### Density, density of states near the Fermi level and volume per atom of crystals of space group Imm2

Here are the density, density of states near the Fermi level and volume per atom of 14 crystals of space group Imm2, as obtained from LDA calculations with CP2K.

| crystal | density (g/cm³) | DOS within 0.2 eV of the Fermi level (states/eV per atom) | volume per atom (Å³) |
|---|---|---|---|
| VCrP2 | 5.648 | 0.58 | 12.12 |
| Ga2BSb2As | 5.842 | 0.07 | 22.20 |
| ScB3N4 | 2.800 | 0.20 | 9.89 |
| Bi3N5 | 9.770 | 0.25 | 14.81 |
| Si2Ge2PbC | 6.160 | 0.02 | 18.90 |
| Ga3Bi2P | 6.893 | 0.05 | 26.42 |
| Si2SnC3 | 4.269 | 0.27 | 13.67 |
| AlIn2AsN2 | 5.925 | 0.03 | 16.79 |
| Si5C | 2.669 | 0.07 | 15.80 |
| SiGe3Sn2 | 5.367 | 0.03 | 24.93 |
| Si2GeSn2 | 4.891 | 0.04 | 24.86 |
| Ge2C | 6.088 | 0.07 | 14.30 |
| Ti2VMoN2 | 6.553 | 0.72 | 11.43 |
| AlIn2As2N | 5.642 | 0.09 | 20.62 |

The extremes of the density of states near the Fermi level are Ti2VMoN2 at 0.72 states/eV per atom and Si2Ge2PbC at 0.02 states/eV per atom. The density of states near the Fermi level and the volume per atom tend to move in opposite directions in this table. Ga3Bi2P and Si2Ge2PbC go against this: the density of states near the Fermi level of Ga3Bi2P is higher (0.05 states/eV per atom against 0.02 states/eV per atom), yet its volume per atom is larger (26.42 Å³ against 18.90 Å³). Of these crystals, 4 contain germanium. Their mean density of states near the Fermi level is 0.04 states/eV per atom, while the others have a mean of 0.23 states/eV per atom.